The table below gives the electronic permittivity, band gap and volume per atom of 7 crystals of space group Imm2, which I calculated with PBEsol in VASP 6.6.1.

<table>
<tr><th>crystal</th><th>electronic relative permittivity</th><th>band gap (eV)</th><th>volume per atom (Å³)</th></tr>
<tr><td>Na3PN2O6</td><td>2.512</td><td>2.3</td><td>14.1</td></tr>
<tr><td>Al4GaAs5</td><td>10.274</td><td>1.3</td><td>22.9</td></tr>
<tr><td>TiSnPb2O6</td><td>6.626</td><td>2.6</td><td>13.0</td></tr>
<tr><td>Sc2Ga2InN5</td><td>9.363</td><td>1.4</td><td>10.8</td></tr>
<tr><td>Zn2BeTe3</td><td>8.489</td><td>1.9</td><td>25.9</td></tr>
<tr><td>Mg2Zn2CdTe5</td><td>7.528</td><td>1.4</td><td>31.3</td></tr>
<tr><td>SiGe2SnO8</td><td>4.247</td><td>1.8</td><td>9.7</td></tr>
</table>

Crystals with a larger band gap mostly have a lower electronic permittivity. TiSnPb2O6 goes against this. Its band gap is larger than that of Na3PN2O6 (2.6 eV against 2.3 eV), yet its electronic permittivity is higher (6.626 against 2.512). Band gaps calculated with PBEsol are usually smaller than measured ones.